## Calculated density and formation energy for crystals of space group Pnnm

What follows is a table of 11 crystals of space group Pnnm. For each, the density and formation energy come from calculations with PBE, carried out in VASP.

| crystal | density (g/cm³) | formation energy (eV/atom) |
|---|---|---|
| P2TeO8 | 3.7 | -1.5052 |
| Ga2SiO5 | 4.2 | -2.1819 |
| La4S3N2 | 5.2 | -1.9469 |
| GaHO2 | 5.3 | -1.5213 |
| La4Se3N2 | 5.8 | -1.8584 |
| La4Te3N2 | 5.9 | -1.5835 |
| InTe | 6.0 | -0.2746 |
| FeHSe2 | 6.2 | -0.0956 |
| FeAs2 | 7.4 | -0.2661 |
| CoCuSn2 | 8.3 | -0.0292 |
| NiPtSn2 | 10.5 | -0.4180 |

The density ranges from 3.7 g/cm³ for P2TeO8 up to 10.5 g/cm³ for NiPtSn2. The density and the formation energy are broadly linked, in that crystals with a higher density mostly show a higher formation energy. The tendency does not hold everywhere. Compared with P2TeO8, La4Se3N2 has a higher density (5.8 g/cm³ against 3.7 g/cm³) but a lower formation energy (-1.8584 eV/atom against -1.5052 eV/atom). A further exception appears with NiPtSn2 and FeHSe2. The density of NiPtSn2 is higher, at 10.5 g/cm³ compared with 6.2 g/cm³ for FeHSe2, but its formation energy, -0.4180 eV/atom, is lower than that of FeHSe2, which is -0.0956 eV/atom. La4Te3N2 and InTe are a near match in density (5.9 g/cm³ and 6.0 g/cm³) but not in formation energy, which is -1.5835 eV/atom for La4Te3N2 and -0.2746 eV/atom for InTe. Along La4S3N2 5.2 g/cm³, La4Se3N2 5.8 g/cm³, La4Te3N2 5.9 g/cm³, which differ only in one element taken from successive rows of the same group, the density increases throughout.